# Data on formation energy and shear modulus for crystals that contain aluminium

Listed below are 9 crystals that contain aluminium with their formation energy and shear modulus, as obtained from PET-OMAD-S calculations in UPET. Mean atomic mass: obtained from the formula, not computed.

```
crystal,formation energy (eV/atom),shear modulus (GPa),mean atomic mass (u)
AlGaB2N4 (R3m),-0.84,134.60,21.79
Al3Ga2B3N8 (Pm),-0.98,140.08,22.80
Al3Ga2AsN4 (R3m),-0.72,59.53,35.13
NaLiAl2Se4 (P4/mmm),-0.72,34.12,49.97
Y2Al2SiGe (Amm2),-0.70,58.88,55.42
LuAlP2 (P3m1),-0.66,15.53,65.97
AlCuAg (C2/m),-0.09,41.62,66.13
Al2GaIn2As4P (Cm),-0.31,31.44,68.40
AlSb (NiAs type),0.02,17.15,74.37
```

Al3Ga2B3N8 has the lowest formation energy in the table, at -0.98 eV/atom. The highest formation energy, 0.02 eV/atom, is found for AlSb. Crystals with a higher mean atomic mass tend to have a higher formation energy. Against the trend, Al3Ga2B3N8, although its mean atomic mass (22.80 u) is higher than that of AlGaB2N4 (21.79 u), has a formation energy of -0.98 eV/atom, which is lower than the -0.84 eV/atom of AlGaB2N4. Among the 3 crystals that contain nitrogen, the formation energy averages -0.85 eV/atom. The other crystals average -0.41 eV/atom.